# The formation energy and density of crystals that contain tellurium

We calculated the formation energy and density of 12 crystals that contain tellurium. The calculations used PBEsol and were run in SIESTA 5.4.2. Not every crystal here is known to exist. Some are only hypothetical, and the calculations cannot tell which can be made.

| crystal | structure | formation energy (eV/atom) | density (g/cm³) |
|---|---|---|---|
| Sc2GeTe | R-3m | -1.0925 | 5.32 |
| Al2TeS2 | I4_1md | -0.8952 | 3.27 |
| LiAgB2Te4 | I-4 | 0.0092 | 5.68 |
| Mg3SnTe2Se2 | Pmmm | -0.8365 | 4.97 |
| Cu4TeSeS2 | R3m | -0.0141 | 5.56 |
| Sr2NbSbTe6 | P-3m1 | -0.5884 | 5.54 |
| ZrTe | rock salt | -0.5357 | 7.34 |
| Mg4TeSe2S | Pm | -1.1793 | 3.16 |
| BiSbTe2S | Cm | 0.0142 | 6.91 |
| Hg3Te2Se | P-3m1 | -0.1574 | 9.93 |
| MgZnCdTe3 | P3m1 | -0.4512 | 5.01 |
| PtMoTe4 | P-3m1 | -0.1103 | 8.84 |

The formation energy ranges from -1.1793 eV/atom for Mg4TeSe2S to 0.0142 eV/atom for BiSbTe2S. In general, a higher density goes with a higher formation energy. ZrTe and Cu4TeSeS2 break the tendency. With 7.34 g/cm³, ZrTe has a higher density than Cu4TeSeS2, which has 5.56 g/cm³. Yet the formation energy of ZrTe, -0.5357 eV/atom, is lower than that of Cu4TeSeS2, -0.0141 eV/atom. Cu4TeSeS2 and Sr2NbSbTe6 have nearly the same density, 5.56 g/cm³ and 5.54 g/cm³. Their formation energies differ clearly, with -0.0141 eV/atom against -0.5884 eV/atom. Of the crystals in the table, 3 contain magnesium. They average -0.8223 eV/atom in formation energy. The remaining crystals average -0.3745 eV/atom.